Crystals that contain zinc: band gap and effective hole mass

Here you find calculated band gap and effective hole mass for 18 crystals that contain zinc. The method is r2SCAN, and the program is VASP 6.6.1. The structures used here come from an earlier relaxation with PBEsol, which is another method. No calculation is needed for the mean atomic mass. The formula gives it.

| crystal | structure | mean atomic mass (u) | band gap (eV) | hole mass (mₑ) |
|---|---|---|---|---|
| Mg2ZnCdO4 | Pmm2 | 36 | 1.949 | 1.28 |
| InGaZnO4 | R3m | 45 | 1.719 | 1.20 |
| ZnCdSeS | Pmm2 | 72 | 1.520 | 0.32 |
| ZnAlInO4 | R3m | 39 | 2.411 | 2.20 |
| Sc2ZnO4 | R3m | 31 | 3.220 | 1.10 |
| MgZnCd2Te4 | P-42m | 103 | 1.781 | 0.28 |
| Mg2Zn4Te3Se3 | P3m1 | 77 | 1.231 | 0.35 |
| MgZnSe2 | Pmc2_1 | 62 | 2.537 | 0.45 |
| Mg2ZnCdS4 | Cm | 44 | 2.744 | 0.58 |
| Mg3ZnTe4 | Cm | 81 | 2.221 | 0.42 |
| Zn3SnO4 | Imm2 | 47 | 1.928 | 0.83 |
| MgZn5O6 | Cm | 37 | 1.600 | 0.71 |
| ZnCuH4S2O10 | P-1 | 20 | 1.334 | 3.69 |
| Mg3ZnCd4Te8 | I-4m2 | 101 | 1.823 | 0.30 |
| Hf2ZnGeO6 | R3 | 59 | 2.606 | 2.06 |
| Zn3Be2Se2S3 | R3m | 47 | 2.677 | 0.49 |
| ZnAl2S4 | spinel | 35 | 2.913 | 0.61 |
| MgZn3Cd4Te8 | I-4m2 | 106 | 1.540 | 0.24 |

Compare the mean atomic mass and effective hole mass columns. Mostly, where the mean atomic mass is higher, the effective hole mass is smaller. Not all crystals follow it. Hf2ZnGeO6 has a higher mean atomic mass than ZnAl2S4, 59 u versus 35 u. Its effective hole mass, however, is larger: 2.06 mₑ versus 0.61 mₑ.

Group the crystals by whether they contain oxygen. The 8 that do have a mean effective hole mass of 1.63 mₑ. Those that do not have a mean of 0.40 mₑ. The effective hole mass spans from 0.24 mₑ for MgZn3Cd4Te8 to 3.69 mₑ for ZnCuH4S2O10.